Computed volume per atom and density for crystals of space group P4/mmm

The table lists the volume per atom and density of 10 crystals of space group P4/mmm, calculated with PBEsol in GPAW. Unlike the other columns, the mean atomic mass comes from the formula, not from the calculations.

| crystal | mean atomic mass (u) | volume per atom (Å³) | density (g/cm³) |
|---|---|---|---|
| AuSb3 | 140.6 | 26.3 | 8.884 |
| CoNiW2 | 121.3 | 13.0 | 15.477 |
| KLaSn2Te6 | 118.1 | 36.1 | 5.439 |
| GeSnTeSe | 99.5 | 26.4 | 6.266 |
| MgCdTe2 | 98.0 | 26.4 | 6.170 |
| Zr2NiPd | 86.9 | 16.9 | 8.514 |
| In3BrO4 | 61.0 | 15.7 | 6.450 |
| TiNbAl6 | 37.8 | 15.5 | 4.042 |
| KLaTi2O6 | 37.0 | 11.8 | 5.187 |
| TiAl5Co | 34.5 | 15.0 | 3.811 |

The lowest density, 3.811 g/cm³, belongs to TiAl5Co, and the highest, 15.477 g/cm³, to CoNiW2. Crystals with a higher mean atomic mass tend to have a higher density as well. The trend does not hold for KLaSn2Te6 relative to Zr2NiPd. The mean atomic mass is higher for KLaSn2Te6 (118.1 u) than for Zr2NiPd (86.9 u), while the density is lower for KLaSn2Te6 (5.439 g/cm³) than for Zr2NiPd (8.514 g/cm³). The lower density of KLaSn2Te6 relative to Zr2NiPd, despite its heavier atoms, follows from the space each atom occupies: the volume per atom is 36.1 Å³ for KLaSn2Te6 and 16.9 Å³ for Zr2NiPd. As density is mean atomic mass divided by volume per atom, the larger volume decides the comparison. A further exception is MgCdTe2, which has a higher mean atomic mass than In3BrO4 (98.0 u against 61.0 u) but a lower density (6.170 g/cm³ against 6.450 g/cm³). Although the atoms of MgCdTe2 are heavier than those of In3BrO4, MgCdTe2 is the less dense crystal. Density is mean atomic mass over volume per atom, and the volume per atom of MgCdTe2, 26.4 Å³, exceeds that of In3BrO4, 15.7 Å³, enough to outweigh the greater mass.